Here we turn to 9 crystals of space group P6_3/mmc that contain germanium. Their density and volume per atom, as listed in the table, come from calculations with PBE performed in VASP 6.6.1. Only the mean atomic mass is independent of the calculations. It is obtained from the formula of each crystal.

| crystal | density (g/cm³) | volume per atom (Å³) | mean atomic mass (u) |
|---|---|---|---|
| GaGeSb2 | 6.42 | 24.95 | 96.5 |
| ZnGe2N2 | 5.92 | 13.40 | 47.7 |
| Si3Ge2 | 4.53 | 16.82 | 45.9 |
| SiGe | 3.91 | 21.41 | 50.4 |
| EuZnGe | 7.01 | 22.89 | 96.7 |
| GeSe2 | 5.67 | 22.49 | 76.9 |
| Ge2P | 5.14 | 18.98 | 58.7 |
| Hf3Ge | 8.10 | 31.17 | 152.0 |
| GeBi3 | 9.96 | 29.14 | 174.9 |

Where the volume per atom is larger, the mean atomic mass is usually higher too. Counter to this trend, the volume per atom of GaGeSb2 (24.95 Å³) is larger than that of EuZnGe (22.89 Å³), and yet the mean atomic mass of GaGeSb2 (96.5 u) is lower than that of EuZnGe (96.7 u). The largest volume per atom in the table, 31.17 Å³, belongs to Hf3Ge, whereas ZnGe2N2 has the smallest, 13.40 Å³.